Chromium vacancies: defect formation energy, outward shift of the neighbours and maximum shift of a host atom

The table below lists the defect formation energy, outward shift of the neighbours and maximum shift of a host atom of 9 chromium vacancies, all calculated with PBE in Quantum ESPRESSO 7.5.

<table>
<tr><th>crystal</th><th>crystal structure</th><th>defect</th><th>defect formation energy (eV)</th><th>mean outward shift of neighbours (Å)</th><th>max. shift of a host atom (Å)</th></tr>
<tr><td>TiCrN2</td><td>P4/mmm</td><td>Cr vacancy, cell of 31 atoms</td><td>0.6</td><td>0.075</td><td>0.089</td></tr>
<tr><td>CrN</td><td>I4/mmm</td><td>Cr vacancy, cell of 31 atoms</td><td>1.6</td><td>0.072</td><td>0.107</td></tr>
<tr><td>NbCr2</td><td>cubic Laves</td><td>Cr vacancy, cell of 23 atoms</td><td>2.7</td><td>-0.073</td><td>0.073</td></tr>
<tr><td>CrSi2</td><td>P6_422</td><td>Cr vacancy, cell of 26 atoms</td><td>2.7</td><td>-0.033</td><td>0.081</td></tr>
<tr><td>NaCrSe2</td><td>R-3m</td><td>Cr vacancy, cell of 27 atoms</td><td>2.9</td><td>0.173</td><td>0.185</td></tr>
<tr><td>Cr2CuS4</td><td>spinel</td><td>Cr vacancy, cell of 27 atoms</td><td>3.7</td><td>0.110</td><td>0.166</td></tr>
<tr><td>TiCrS4</td><td>Cmmm</td><td>Cr vacancy, cell of 23 atoms</td><td>4.0</td><td>0.104</td><td>0.184</td></tr>
<tr><td>La2CrAlO6</td><td>R-3</td><td>Cr vacancy, cell of 39 atoms</td><td>5.0</td><td>0.133</td><td>0.348</td></tr>
<tr><td>K3NaCr2O8</td><td>P-3m1</td><td>Cr vacancy, cell of 27 atoms</td><td>14.6</td><td>-0.342</td><td>0.567</td></tr>
</table>

As a rough guide, the crystals whose maximum shift of a host atom is larger are mostly also the ones whose defect formation energy is higher. The tendency does not hold for the Cr vacancy in TiCrN2 and the Cr vacancy in NbCr2. Although the Cr vacancy in TiCrN2 has a larger maximum shift of a host atom (0.089 Å against 0.073 Å), its defect formation energy (0.6 eV) is lower than that of the Cr vacancy in NbCr2 (2.7 eV). The Cr vacancy in K3NaCr2O8 has the largest maximum shift of a host atom in the table, at 0.567 Å. The smallest maximum shift of a host atom belongs to the Cr vacancy in NbCr2, at 0.073 Å. These are neutral defects, with energies given for exchange of atoms with the pure elements.